We calculated the volume per atom, basal-plane phonon-limited resistivity at 300 K, electron mean free path at 300 K and density of 18 crystals that contain silver with r2SCAN, using the unnamed code. The results are shown in the table below.

```
crystal,structure,volume per atom (Å³),basal-plane phonon-limited resistivity at 300 K (μΩ cm),electron mean free path at 300 K (nm),density (g/cm³)
Cu3Ag,I4/mmm,12.941,2.2,35.4,9.6
AlCu2Ag,P4mm,13.654,5.2,16.4,8.0
AgRu3,I4/mmm,14.277,23.4,2.3,12.0
TiAlCuAg,P4mm,15.024,15.5,7.1,6.8
NbAlCuAg,P4mm,15.240,9.2,14.4,7.9
CuAg2,I4/mmm,15.364,2.5,34.4,10.1
CuAg3,I4/mmm,15.890,2.3,38.1,10.1
Al5Ag,P4/mmm,16.150,3.8,15.6,4.2
TiAl2Ag,P-6m2,16.288,18.2,8.2,5.3
Ag3Pt,I4/mmm,16.648,2.6,47.1,12.9
AlAg5,P-62m,16.848,5.5,23.8,9.3
AgAu3,P-3m1,17.464,2.8,28.7,16.6
InAg5,R32,17.944,5.1,26.0,10.1
InAg2Au,P4/mmm,18.402,6.4,14.8,11.9
ScAg2,I4/mmm,18.542,8.8,19.3,7.8
InAg2Au,P3m1,18.759,8.8,16.7,11.7
In3NiAg,P3m1,19.839,9.0,17.3,8.6
SrGa2Ag3,P6/mmm,20.853,40.5,4.7,7.3
```

- In this table, a longer electron mean free path at 300 K mostly comes with a lower basal-plane phonon-limited resistivity at 300 K. We should read this as a tendency, since not every pair of crystals follows it.
- ScAg2 does not follow this pattern. Its electron mean free path at 300 K of 19.3 nm is longer than the 15.6 nm of Al5Ag, yet its basal-plane phonon-limited resistivity at 300 K, 8.8 μΩ cm, is higher than that of Al5Ag (3.8 μΩ cm).
- Among these crystals, the basal-plane phonon-limited resistivity at 300 K is highest for SrGa2Ag3, where it reaches 40.5 μΩ cm. It is lowest for Cu3Ag, at 2.2 μΩ cm.